The table below lists formation energy and maximum atomic spin moment for 10 crystals of four elements, calculated with PBE in VASP. Mean atomic mass comes directly from the chemical formula, not from the calculations.

| crystal | formation energy (eV/atom) | mean atomic mass (u) | max. spin moment of an atom (μB) |
|---|---|---|---|
| Cs4MnCoS4 (I222) | -0.856 | 77.38 | 4.1 |
| CaMnI2F2 (R-3m) | -1.627 | 64.47 | 4.4 |
| MgVPBr (P4/mmm) | -0.315 | 46.53 | 2.6 |
| CoNiCuRh (Cm) | 0.093 | 71.02 | 1.9 |
| K4NiAu6Ge2 (R-3m) | -0.294 | 118.63 | 0.0 |
| La6Al16CoNi6 (Fm-3m) | -0.473 | 57.80 | 0.0 |
| VCr4CuS8 (F-43m) | -0.674 | 41.35 | 2.8 |
| Nb6Fe8Ni8Si7 (Fm-3m) | -0.500 | 57.60 | 0.3 |
| LaMn2Os2B4 (P4_2) | -0.407 | 74.72 | 1.3 |
| Sr2MnGa3As4 (P2/m) | -0.534 | 73.90 | 3.7 |

Crystals with a higher formation energy mostly have a smaller maximum atomic spin moment. CoNiCuRh and La6Al16CoNi6 run against this tendency. CoNiCuRh has the higher formation energy, 0.093 eV/atom against -0.473 eV/atom, yet its maximum atomic spin moment is larger: 1.9 μB against 0.0 μB. Averaged over the 4 crystals that contain nickel, maximum atomic spin moment is 0.5 μB. Over the other crystals it is 3.1 μB.